Computed density and lattice parameter a for a set of crystals of space group P3m1

For 11 crystals of space group P3m1, the density and lattice parameter a were calculated with PBE+D3(BJ) using VASP, and the results are gathered in the following table.

\begin{tabular}{lrr}
\hline
crystal & density (g/cm³) & a (Å) \\
\hline
ZrHfPtSe6 & 7.5 & 3.724 \\
TaReTe2S2 & 9.1 & 3.402 \\
YAuS2 & 6.2 & 4.395 \\
ZrSnTe2S2 & 5.6 & 3.808 \\
Ga3InTe4 & 5.6 & 4.139 \\
CrWSe2S2 & 7.1 & 3.161 \\
Ti3VSe3S5 & 4.3 & 3.319 \\
In2Cu2Au3SnBi & 10.7 & 4.532 \\
Hf2Te3Se & 8.2 & 3.828 \\
Hf2TeSe3 & 7.9 & 3.742 \\
Sn4Se5S3 & 5.8 & 3.755 \\
\hline
\end{tabular}

Of all the crystals listed, In2Cu2Au3SnBi shows the highest density (10.7 g/cm³), while the lowest density belongs to Ti3VSe3S5 (4.3 g/cm³). No clear relation between the lattice parameter a and the density emerges from these results.